The density, band gap and lattice parameter a in this table belong to 7 crystals of space group R3 and result from calculations with PBE+D3(BJ) in GPAW. You do not need a calculation for the mean atomic mass, since the formula already gives it.

```json
[
  {"crystal": "TiPbI6", "density (g/cm³)": 5.5, "band gap (eV)": 0.847, "a (Å)": 7.42, "mean atomic mass (u)": 127.1},
  {"crystal": "CrWGe2Te6", "density (g/cm³)": 7.3, "band gap (eV)": 0.000, "a (Å)": 6.90, "mean atomic mass (u)": 114.7},
  {"crystal": "Pt3Se4S2", "density (g/cm³)": 9.4, "band gap (eV)": 0.000, "a (Å)": 6.42, "mean atomic mass (u)": 107.2},
  {"crystal": "TiPbBr6", "density (g/cm³)": 4.8, "band gap (eV)": 1.424, "a (Å)": 7.05, "mean atomic mass (u)": 91.8},
  {"crystal": "Pt3SeS5", "density (g/cm³)": 8.6, "band gap (eV)": 0.000, "a (Å)": 6.26, "mean atomic mass (u)": 91.6},
  {"crystal": "TiPbCl6", "density (g/cm³)": 3.6, "band gap (eV)": 2.002, "a (Å)": 6.78, "mean atomic mass (u)": 58.5},
  {"crystal": "ScAlCl6", "density (g/cm³)": 2.5, "band gap (eV)": 3.724, "a (Å)": 6.15, "mean atomic mass (u)": 35.6}
]
```

Sort the table by density, and the band gap mostly decreases along it. Only one element changes in TiPbCl6 2.002 eV, TiPbBr6 1.424 eV, TiPbI6 0.847 eV, moving down its group, and each step lowers the band gap.